How sulfur vacancies compare in defect formation energy and maximum gap near the Fermi level

The table below lists the defect formation energy and maximum gap near the Fermi level of 17 sulfur vacancies, all calculated with PBE+D3(BJ) in GPAW.

| crystal | crystal structure | defect | defect formation energy (eV) | max. gap near the Fermi level (eV) |
|---|---|---|---|---|
| WMoS4 | R3m | S vacancy (site 3 of 4), cell of 23 atoms | 3.5 | 0.40 |
| Ga2In2Se3S | P3m1 | S vacancy, cell of 31 atoms | 3.4 | 0.52 |
| Sn2SeS3 | P3m1 | S vacancy (site 5 of 6), cell of 35 atoms | 1.5 | 0.38 |
| In2SeS | P-3m1 | S vacancy, −1.5% biaxial strain in the (0001) plane, cell of 31 atoms | 2.6 | 0.58 |
| Hf3SeS5 | Cm | S vacancy (site 3 of 5), cell of 26 atoms | 4.0 | 1.03 |
| MoS2 | R3m | S vacancy (site 2 of 2), +1.5% biaxial strain in the (0001) plane, cell of 35 atoms | 1.8 | 0.31 |
| Al2SeS | R3m | S vacancy, cell of 27 atoms | 3.9 | 1.09 |
| BiSb3Te3S3 | Cm | S vacancy (next to 2 Bi), cell of 29 atoms | 1.4 | 0.24 |
| SnS2 | P6_3mc | S vacancy (site 2 of 2), cell of 23 atoms | 1.9 | 0.54 |
| Sb2S3 | R-3m | S vacancy (3-fold site), −0.5% biaxial strain in the (0001) plane, cell of 34 atoms | 0.9 | 0.39 |
| Sb2SeSI2 | Pmn2_1 | S vacancy, cell of 23 atoms | 1.6 | 1.33 |
| WSeS | P-3m1 | S vacancy, +1.5% biaxial strain in the (0001) plane, cell of 23 atoms | 3.9 | 0.35 |
| HfSeS | P3m1 | S vacancy, +1% biaxial strain in the (0001) plane, cell of 26 atoms | 4.1 | 0.98 |
| W3MoS8 | Pmm2 | S vacancy (site 3 of 4), cell of 23 atoms | 3.5 | 0.30 |
| WMo3S8 | Pmm2 | S vacancy (site 4 of 4), cell of 23 atoms | 3.4 | 0.26 |
| HfS2 | CdI2 type | S vacancy, +1.5% biaxial strain in the (0001) plane, cell of 26 atoms | 1.5 | 1.20 |
| GaIn3Se2S2 | P3m1 | S vacancy (next to 3 In), cell of 31 atoms | 2.5 | 0.53 |

As far as this table goes, defect formation energy and maximum gap near the Fermi level appear unrelated.

Each defect is neutral, and any atom added or removed is taken from or given to the pure element.